This entry covers 12 crystals that contain iron. Their maximum atomic spin moment and maximum atomic orbital moment were calculated with PBEsol+SOC, using VASP. The geometries used here come from an earlier relaxation with PBEsol.

```
crystal               max. spin moment of an atom (μB)  max. orbital moment of an atom (μB)
FeSn (P6/mmm)                                    1.786                                0.056
BiFeO3 (R3c)                                     2.782                                0.056
FeGe (P6/mmm)                                    1.337                                0.044
Fe3Ge2Pb (P6/mmm)                                1.231                                0.042
YFe2 (cubic Laves)                               1.694                                0.041
Fe2Ni2Pd5Si (P4/mmm)                             2.926                                0.087
FeNi3 (Cu3Au type)                               2.847                                0.062
AlFe2Sn (R-3m)                                   0.286                                0.020
FeSe (NiAs type)                                 2.049                                0.071
FeNi4Pd (P-3m1)                                  2.548                                0.063
FeTe (rock salt)                                 2.530                                0.175
Fe3N (P-6m2)                                     2.079                                0.062
```

FeTe has the largest maximum atomic orbital moment in the table, at 0.175 μB. AlFe2Sn has the smallest, at 0.020 μB. The maximum atomic orbital moment and the maximum atomic spin moment tend to rise together. Some crystals do not follow this. FeSe and BiFeO3 do not fit the tendency. The maximum atomic orbital moment is 0.071 μB for FeSe and 0.056 μB for BiFeO3. The maximum atomic spin moment is 2.049 μB for FeSe and 2.782 μB for BiFeO3, so the maximum atomic spin moment of FeSe is smaller.